We have now completed PBE calculations in VASP 6.6.1 for 11 crystals that contain hafnium, and the table below gives the resulting formation energy, density and volume per atom for each of them. As is usual for PBE, the volumes are expected to come out slightly too large, and the densities correspondingly slightly too low.

```
crystal                formation energy (eV/atom)  density (g/cm³)  volume per atom (Å³)
HfNbSi2O8 (P-4m2)                           −2.37             6.12                 10.30
Hf2Nb3CN4 (Immm)                            −1.21            10.34                 11.30
Hf3TaNb2C6 (P-3m1)                          −0.85            11.39                 11.83
HfCoNi (P-4m2)                              −0.42            12.04                 13.61
KScHf2O6 (Amm2)                             −3.14             6.37                 14.00
Hf2PC (R-3m)                                −1.11            10.96                 15.15
Hf3Ti4NbSi8 (Pmm2)                          −0.46             6.82                 15.90
HfCoSi (half-Heusler)                       −0.58             9.12                 16.12
Zr3HfSi4 (Pm)                               −0.91             6.66                 17.60
HfW2 (cubic Laves)                          −0.17            16.41                 18.42
ZrHf2Nb (Pmm2)                               0.12            10.44                 21.52
```

The volume per atom ranges from 10.30 Å³ for HfNbSi2O8 up to 21.52 Å³ for ZrHf2Nb. Looking across the table, the formation energy and the volume per atom mostly move together, so that a higher formation energy usually comes with a larger volume per atom.

The comparison between HfCoNi and Zr3HfSi4 runs the other way. Although the formation energy of HfCoNi is higher, at −0.42 eV/atom against −0.91 eV/atom, its volume per atom is smaller, at 13.61 Å³ against 17.60 Å³. Likewise, Hf2Nb3CN4 does not follow the pattern when set beside KScHf2O6. Its formation energy is higher (−1.21 eV/atom compared with −3.14 eV/atom), while its volume per atom is smaller (11.30 Å³ compared with 14.00 Å³). The mean volume per atom of the 3 crystals that contain carbon is 12.76 Å³. The crystals that remain have a mean volume per atom of 15.93 Å³.